**Phosphorus-doped crystals: substitution energy, change in volume per atom and distance to the site's neighbours**

The table lists the substitution energy, change in volume per atom and distance to the site's neighbours of 18 phosphorus-doped crystals, calculated with SevenNet-0 in SevenNet.

```
crystal     crystal structure                                                               defect  substitution energy (eV)  change in volume (%)  mean distance to neighbours (Å)
Na2PdC2                 P-3m1                                            P-doped, cell of 30 atoms                     1.021                  3.87                           1.5903
Si2PbC3                  Imm2                                            P-doped, cell of 30 atoms                     0.154                 -0.41                           1.8482
ReB2                 P6_3/mmc                                            P-doped, cell of 24 atoms                     0.885                  2.00                           1.9171
ZrHfSi2O8                 I-4                                            P-doped, cell of 24 atoms                     7.776                  5.76                           2.2234
Si3GeSn2C4                R3m                                            P-doped, cell of 30 atoms                    -1.018                  2.52                           2.3430
MgZnO2                   C2/m                                            P-doped, cell of 32 atoms                     5.636                  4.82                           2.3450
GaAlAs2                 P-4m2                                            P-doped, cell of 32 atoms                    -0.223                 -0.83                           2.4017
SiSn5C6                  P31m                                            P-doped, cell of 36 atoms                    -0.362                  1.79                           2.4275
Nb3CN2                  P-6m2                                            P-doped, cell of 24 atoms                     0.449                  3.81                           2.4291
Hf4CrN5                  I4/m                                            P-doped, cell of 30 atoms                     2.083                  4.50                           2.4316
ZnHgTeSe                  R3m                                            P-doped, cell of 28 atoms                     0.535                 -2.18                           2.4433
Mo3Te4                    R-3                                            P-doped, cell of 28 atoms                     0.241                 -1.11                           2.4446
ZrN                 rock salt                                            P-doped, cell of 32 atoms                     2.507                  2.98                           2.4562
TaNbC2                   Pmm2                                            P-doped, cell of 32 atoms                     0.249                  2.90                           2.4616
ZrHf3C3N                  R3m                                            P-doped, cell of 32 atoms                     0.505                  2.37                           2.4622
Zr3CN2                   C2/m                                            P-doped, cell of 24 atoms                     0.699                  3.16                           2.4735
Si3GeSn2                 Imm2                                            P-doped, cell of 30 atoms                    -0.182                  0.26                           2.5951
La2O3                   P-3m1  P-doped, +1.5% biaxial strain in the (0001) plane, cell of 30 atoms                     4.861                  3.50                           2.8996
```

In this set, the substitution energy is highest for P-doped ZrHfSi2O8 (7.776 eV) and lowest for P-doped Si3GeSn2C4 (-1.018 eV). Looking across the table, substitution energy and change in volume per atom mostly move together, a higher substitution energy usually meaning a larger change in volume per atom.

P-doped ZnHgTeSe runs against this trend: its substitution energy is higher than that of P-doped Si3GeSn2C4 (0.535 eV against -1.018 eV), yet its change in volume per atom, at -2.18 %, is smaller than the 2.52 % of P-doped Si3GeSn2C4. A further case is P-doped ReB2 against P-doped Nb3CN2. With 0.885 eV, P-doped ReB2 has the higher substitution energy (against 0.449 eV), but its change in volume per atom is smaller, at 2.00 % compared with 3.81 %. The 3 crystals that contain oxygen have a mean substitution energy of 6.091 eV, the others 0.503 eV. For the defect energies, atoms are exchanged with the pure elements, and every defect is neutral.